## Calculated density of states near the Fermi level and Fermi velocity of crystals of space group R3m that contain sulfur

This table contains 13 crystals of space group R3m that contain sulfur. Their density of states near the Fermi level and Fermi velocity were computed in VASP with PBEsol. The mean atomic mass in the table is not a result of the calculations but follows from the formula.

\begin{tabular}{lrrr}
\hline
crystal & DOS within 0.2 eV of the Fermi level (states/eV per atom) & mean Fermi velocity (×10⁵ m/s) & mean atomic mass (u) \\
\hline
GaAgTeS & 0.38 & 5.98 & 84.3 \\
InAgTeS & 0.38 & 5.31 & 95.6 \\
HgPbTeS & 0.25 & 4.97 & 141.9 \\
CrPbTeS & 0.45 & 4.97 & 104.7 \\
Cu2SeS & 0.79 & 4.82 & 59.5 \\
LiMoSO & 0.37 & 4.74 & 37.7 \\
NaMoSO & 0.40 & 4.58 & 41.7 \\
KMoSO & 0.44 & 4.39 & 45.8 \\
NbGaCS & 0.19 & 4.18 & 51.7 \\
VAgS2 & 0.49 & 3.52 & 55.7 \\
CrCuS2 & 0.48 & 3.37 & 44.9 \\
CrCdS2 & 0.52 & 2.77 & 57.1 \\
NaVS2 & 1.05 & 0.84 & 34.5 \\
\hline
\end{tabular}

- Crystals with a higher mean atomic mass tend to have a higher Fermi velocity as well.
- Against the trend, a higher mean atomic mass is found for CrCdS2 than for LiMoSO (57.1 u and 37.7 u), whereas the Fermi velocity of CrCdS2 is lower: 2.77 ×10⁵ m/s, compared with 4.74 ×10⁵ m/s.
- A steady fall of the Fermi velocity is found down the group in the series LiMoSO 4.74 ×10⁵ m/s, NaMoSO 4.58 ×10⁵ m/s, KMoSO 4.39 ×10⁵ m/s.